### Elastic constant C13, Debye temperature and band gap of crystals that contain aluminium

This table gives calculated elastic constant C13, Debye temperature and band gap for 10 crystals that contain aluminium. The method is r2SCAN+D3(BJ)-ATM, and the calculations were done in the unnamed plane-wave code.

| crystal | structure | C13 (GPa) | elastic Debye temperature (K) | band gap (eV) |
|---|---|---|---|---|
| Al3Sb2As | P3m1 | 30 | 322 | 0.72 |
| Al2SbAs | P3m1 | 34 | 342 | 1.03 |
| Al2InSbP2 | P3m1 | 38 | 350 | 1.03 |
| GaAlAs2 | P-4m2 | 55 | 374 | 1.50 |
| TiAl2Ag | P4/mmm | 105 | 424 | 0.00 |
| Ba2TaAlO6 | P4/mmm | 112 | 561 | 1.31 |
| Ba2AlSbO6 | P4/mmm | 103 | 576 | 1.06 |
| Ba2NbAlO6 | P4/mmm | 112 | 599 | 0.70 |
| La2YAl3O9 | P-3m1 | 105 | 728 | 3.78 |
| AlBPN | P3m1 | 59 | 949 | 1.57 |

As a rule here, the Debye temperature is higher in crystals whose elastic constant C13 is higher. Ba2TaAlO6 and AlBPN go against this. Although Ba2TaAlO6 has the higher elastic constant C13 of the two (112 GPa and 59 GPa), its Debye temperature of 561 K is lower than the 949 K of AlBPN. The 4 crystals that contain oxygen have a mean elastic constant C13 of 108 GPa. For the others, the mean is 54 GPa.